For 16 crystals that contain nitrogen, I calculated the density of states near the Fermi level and Fermi velocity with LDA in FLEUR. The results are in the table below. The structures were not relaxed in these calculations but had been relaxed with PBE before. The mean atomic mass in the table is not a result of the calculations. It follows directly from the formula.

| crystal | DOS within 0.2 eV of the Fermi level (states/eV per atom) | mean atomic mass (u) | mean Fermi velocity (×10⁵ m/s) |
|---|---|---|---|
| SrTiN2 (P-6m2) | 0.231 | 40.9 | 2.32 |
| Ti2NCl (P-6m2) | 0.503 | 36.3 | 2.70 |
| HfNbN2 (P3m1) | 0.679 | 74.9 | 2.83 |
| VCrN2 (P4/mmm) | 0.784 | 32.7 | 3.24 |
| NbN (wurtzite) | 0.298 | 53.5 | 3.26 |
| Zr2NCl (P-6m2) | 0.369 | 58.0 | 3.96 |
| Hf2NCl (P-6m2) | 0.313 | 101.6 | 4.29 |
| ZrMoCN (R3m) | 0.387 | 53.3 | 4.85 |
| HfMoN2 (P4/mmm) | 0.646 | 75.6 | 4.97 |
| GaN (WC type) | 0.297 | 41.9 | 5.02 |
| HfMoCN (R3m) | 0.397 | 75.1 | 5.09 |
| CaZrPN (R3m) | 0.168 | 44.1 | 5.42 |
| TaMoN (P3m1) | 0.640 | 97.0 | 5.42 |
| CaHfPN (R3m) | 0.166 | 65.9 | 5.73 |
| ZrWN (P3m1) | 0.325 | 96.4 | 6.08 |
| TiWN2 (P4/mmm) | 0.558 | 64.9 | 6.33 |

In this table, the density of states near the Fermi level and the Fermi velocity do not appear to be related in any clear way. For Ti2NCl 0.503 states/eV per atom, Zr2NCl 0.369 states/eV per atom, Hf2NCl 0.313 states/eV per atom, in which one element is replaced by the next one down its group, the density of states near the Fermi level falls each time.